# Calculated surface energy and density of states near the Fermi level of films that contain platinum

For 9 films that contain platinum, the table gives the surface energy and density of states near the Fermi level as we calculate them with PBEsol, using GPAW.

| crystal | crystal structure | film | surface energy (J/m²) | DOS within 0.2 eV of the Fermi level (states/eV per atom) |
|---|---|---|---|---|
| FePt(101) | P4/mmm | 17.5 Å | 2.118 | 0.8 |
| Co3Pt(111) | Cu3Au type | 8.3 Å | 2.216 | 1.1 |
| PtRu3(100) | Imm2 | 8.1 Å | 3.322 | 1.5 |
| NbPt2(001) | Immm | 8.5 Å | 2.590 | 1.1 |
| NiPtSi2(010) | Pmc2_1 | 17.4 Å | 2.316 | 0.4 |
| CoPt(11-20) | WC type | 9.4 Å | 2.455 | 1.3 |
| Sr2AgPtAs2(11-20) | P-6m2 | 6.5 Å | 1.002 | 0.8 |
| Pt3Se4S2(010) | C2/m | 7.4 Å | 1.161 | 0.4 |
| Al9Pt2(001) | P2_1/c | 8.8 Å | 1.419 | 0.4 |

PtRu3(100) has the highest surface energy in the table, 3.322 J/m², and Sr2AgPtAs2(11-20) has the lowest surface energy, 1.002 J/m². Sorting the rows by density of states near the Fermi level shows that the surface energy mostly grows along with it, so a higher density of states near the Fermi level tends to mean a higher surface energy. Sr2AgPtAs2(11-20) and NiPtSi2(010) go against this tendency. The density of states near the Fermi level of Sr2AgPtAs2(11-20) is higher (0.8 states/eV per atom against 0.4 states/eV per atom), yet its surface energy is lower (1.002 J/m² against 2.316 J/m²).